### Properties of crystals that contain scandium: density of states near the Fermi level, mean nearest-neighbour distance and density

The table below gives the density of states near the Fermi level, mean nearest-neighbour distance and density of 18 crystals that contain scandium, all calculated with r2SCAN in VASP.

| crystal | DOS within 0.2 eV of the Fermi level (states/eV per atom) | mean nearest-neighbour distance (Å) | density (g/cm³) |
|---|---|---|---|
| CaScSiH (P-6m2) | 0.078 | 2.3924 | 2.5 |
| Sc3TiO6 (P-62m) | 0.434 | 1.9690 | 3.3 |
| Sc2BC2 (I4/mmm) | 0.352 | 1.7795 | 3.5 |
| Sc3GaO (Pm-3m) | 0.598 | 2.3536 | 4.5 |
| ScC2 (P6/mmm) | 0.330 | 1.8940 | 4.5 |
| Sc2GeTe2Se2 (R-3m) | 0.702 | 2.6737 | 4.5 |
| Sc6GaTe2 (P-62m) | 1.002 | 2.8807 | 4.9 |
| ScGa (CsCl type) | 0.409 | 2.8945 | 5.1 |
| YSc3Sb4 (R-3m) | 0.140 | 2.9691 | 5.5 |
| ScInTe2 (R-3m) | 0.211 | 3.0615 | 5.6 |
| ScAg (P4/nmm) | 1.341 | 2.9025 | 6.2 |
| ScAg (CsCl type) | 0.724 | 2.9620 | 6.3 |
| ScNi3B2 (P6/mmm) | 0.602 | 2.1932 | 6.5 |
| ScAgSn (half-Heusler) | 0.121 | 2.8084 | 6.6 |
| ScGa2InN4 (Cmmm) | 0.067 | 2.2035 | 6.8 |
| ScTaAlAs (Pmmn) | 0.327 | 2.6290 | 7.1 |
| LiScAuSn (F-43m) | 0.506 | 2.8862 | 8.2 |
| ScZnAu6 (P4/mmm) | 0.438 | 2.8952 | 15.4 |

In this table the highest density of states near the Fermi level belongs to ScAg (P4/nmm) (1.341 states/eV per atom) and the lowest to ScGa2InN4 (0.067 states/eV per atom). No consistent connection between the density of states near the Fermi level and the mean nearest-neighbour distance can be seen among these crystals. Although the density of states near the Fermi level of ScC2 (0.330 states/eV per atom) is close to that of ScTaAlAs (0.327 states/eV per atom), the mean nearest-neighbour distance is 1.8940 Å for the one and 2.6290 Å for the other. Crystals that contain silver, 3 in number, show a mean density of states near the Fermi level of 0.729 states/eV per atom, compared with 0.413 states/eV per atom for the rest.